# Work function, maximum atomic spin moment and density of states near the Fermi level of films with (001) faces

The table listed the work function, maximum atomic spin moment and density of states near the Fermi level of 6 films with (001) faces, calculated with LDA in SIESTA 5.4.2. The crystal structures had been relaxed beforehand with PBE.

```
crystal	crystal structure	film	work function (eV)	max. spin moment of an atom (μB)	DOS within 0.2 eV of the Fermi level (states/eV per atom)
Co3Ir2(001)	Immm	12.9 Å	4.897	1.55	1.586
CoAs(001)	Pnma	8.8 Å	4.983	0.00	0.570
Fe(001)	bcc	14.2 Å	3.805	3.05	1.168
MnB(001)	Pnma	6.2 Å	4.859	2.48	0.845
Ni3Pt(001)	C2/c	5.5 Å	5.239	0.78	1.742
Fe2Ni3(001)	Immm	6.3 Å	4.550	2.69	1.197
```

Crystals with a larger maximum atomic spin moment tended to have a smaller work function. An exception was Ni3Pt(001): its maximum atomic spin moment of 0.78 μB was larger than the 0.00 μB of CoAs(001), yet its work function, 5.239 eV, was larger than that of CoAs(001), 4.983 eV.